Mean nearest-neighbour distance, surface energy and minimum direct gap across films with (11-20) faces

The table lists mean nearest-neighbour distance, surface energy and minimum direct gap for 8 films with (11-20) faces, all computed with r2SCAN in VASP.

```json
[
  {"crystal": "Cd2TeSe(11-20)", "crystal structure": "P3m1", "film": "4.4 Å", "mean nearest-neighbour distance (Å)": 2.6327, "surface energy (J/m²)": 0.233, "minimum direct gap (eV)": 2.581},
  {"crystal": "GaAs(11-20)", "crystal structure": "wurtzite", "film": "10.2 Å", "mean nearest-neighbour distance (Å)": 2.4314, "surface energy (J/m²)": 0.627, "minimum direct gap (eV)": 1.657},
  {"crystal": "AlGa2As3(11-20)", "crystal structure": "P3m1", "film": "10.0 Å", "mean nearest-neighbour distance (Å)": 2.4371, "surface energy (J/m²)": 0.775, "minimum direct gap (eV)": 1.486},
  {"crystal": "Rb2PdC2(11-20)", "crystal structure": "P-3m1", "film": "10.7 Å", "mean nearest-neighbour distance (Å)": 2.0890, "surface energy (J/m²)": 0.338, "minimum direct gap (eV)": 1.440},
  {"crystal": "B2PN(11-20)", "crystal structure": "R3m", "film": "7.2 Å", "mean nearest-neighbour distance (Å)": 1.6317, "surface energy (J/m²)": 0.570, "minimum direct gap (eV)": 1.215},
  {"crystal": "GaAgO2(11-20)", "crystal structure": "R-3m", "film": "6.0 Å", "mean nearest-neighbour distance (Å)": 1.9326, "surface energy (J/m²)": 1.050, "minimum direct gap (eV)": 1.212},
  {"crystal": "Ga2InSbAs2(11-20)", "crystal structure": "P3m1", "film": "8.5 Å", "mean nearest-neighbour distance (Å)": 2.5230, "surface energy (J/m²)": 0.415, "minimum direct gap (eV)": 1.179},
  {"crystal": "Al2InSb3(11-20)", "crystal structure": "P3m1", "film": "6.7 Å", "mean nearest-neighbour distance (Å)": 2.6926, "surface energy (J/m²)": 0.584, "minimum direct gap (eV)": 0.623}
]
```

The minimum direct gap ranges from 0.623 eV for Al2InSb3(11-20) to 2.581 eV for Cd2TeSe(11-20). There is no clear relation between the surface energy and the minimum direct gap in this table.